The table lists the median optical transition energy and extinction coefficient at 193 nm of 7 crystals of three elements, calculated with r2SCAN (shifted to the QSGW gap) in VASP. The column of mean atomic masses follows from the formulas and requires no calculation of the crystals.

| crystal | structure | median optical transition energy (eV) | mean atomic mass (u) | extinction coefficient at 193 nm |
|---|---|---|---|---|
| Ge3PbTe4 | R3m | 2.507 | 117 | 1.99 |
| MgSiAs2 | I-42d | 5.033 | 51 | 2.48 |
| TiGeO3 | cubic perovskite | 6.037 | 34 | 2.44 |
| GeSiO3 | cubic perovskite | 7.786 | 30 | 1.64 |
| PbTiO3 | P4mm | 8.934 | 61 | 0.90 |
| GeCO4 | I-4 | 16.889 | 25 | 0.00 |
| SiGeO4 | I-4 | 17.351 | 27 | 0.00 |

Crystals with a higher extinction coefficient at 193 nm tend to have a lower median optical transition energy, although not without exception. Although the extinction coefficient at 193 nm of MgSiAs2 (2.48) is higher than that of Ge3PbTe4 (1.99), the median optical transition energy of MgSiAs2 (5.033 eV) is higher than that of Ge3PbTe4 (2.507 eV). With 17.351 eV, the median optical transition energy of SiGeO4 is the highest in the set. With 2.507 eV, that of Ge3PbTe4 is the lowest.